The following table holds 6 crystals that contain tin. For each of them the formation energy and volume per atom were calculated with PBE, and the program used was SIESTA 5.4.2.

| crystal | formation energy (eV/atom) | volume per atom (Å³) |
|---|---|---|
| Ni4Cu5Sn3 (P3m1) | -0.0349 | 13.757 |
| Cu5AuSn6 (C2/m) | 0.0184 | 20.147 |
| HfSi2SnSe8 (Pmmm) | -0.3512 | 25.168 |
| Si5Sn3 (Cm) | 0.2167 | 26.150 |
| Si2Ge3Sn3 (Cm) | 0.1435 | 27.969 |
| SiSn (Pmma) | 0.1580 | 28.159 |

As a rule of thumb, a higher formation energy goes with a larger volume per atom in this table, with some exceptions. Ni4Cu5Sn3 and HfSi2SnSe8 go against the tendency. Although the formation energy of Ni4Cu5Sn3 is higher (-0.0349 eV/atom versus -0.3512 eV/atom), its volume per atom is smaller than that of HfSi2SnSe8 (13.757 Å³ versus 25.168 Å³). The formation energy ranges from -0.3512 eV/atom for HfSi2SnSe8 up to 0.2167 eV/atom for Si5Sn3.